The band gaps given here for 14 crystals of space group Amm2 that contain sulfur are computed values. They come from LDA calculations carried out with GPAW 26.7.0. The crystal structures were relaxed beforehand with PBEsol. Unlike the other columns, the mean atomic mass is not computed. It is fixed by the composition.

\begin{tabular}{lrr}
\hline
crystal & mean atomic mass (u) & band gap (eV) \\
\hline
Li5PS4Cl2 & 22 & 2.54 \\
CaCdS2O8 & 29 & 3.40 \\
SrCdS2O8 & 33 & 2.87 \\
Mg2Zn2SeS3 & 44 & 2.00 \\
Cu5PS4Cl2 & 46 & 1.20 \\
Mg2ZnCdSeS3 & 50 & 1.38 \\
Mg2Cd2SeS3 & 56 & 1.45 \\
Ag5PS4Cl2 & 64 & 1.24 \\
TiSnPb2S6 & 77 & 0.94 \\
Ga4In4TeSe6S & 86 & 0.00 \\
Zn2Cd2Te2SeS & 90 & 0.34 \\
HfSnPb2S6 & 90 & 0.00 \\
Ag2Bi2TeSCl4 & 94 & 1.29 \\
Cd2Pb4TeSe4S & 127 & 0.00 \\
\hline
\end{tabular}

The 3 crystals that contain lead have a mean band gap of 0.31 eV. For the others, the mean is 1.61 eV. Band gap and mean atomic mass tend to move in opposite directions. Where the band gap is larger, the mean atomic mass is usually lower. Ag2Bi2TeSCl4 and TiSnPb2S6 run against this trend. Ag2Bi2TeSCl4 has the larger band gap (1.29 eV against 0.94 eV). Yet its mean atomic mass is higher, at 94 u against 77 u. The tendency also fails for Mg2Cd2SeS3 compared with Cu5PS4Cl2. The band gap is 1.45 eV for Mg2Cd2SeS3 and 1.20 eV for Cu5PS4Cl2, so Mg2Cd2SeS3 has the larger band gap. The mean atomic mass is 56 u for Mg2Cd2SeS3 and 46 u for Cu5PS4Cl2, so that of Mg2Cd2SeS3 is higher.

These calculations say nothing about whether all the crystals can be made. A few of them exist only on paper.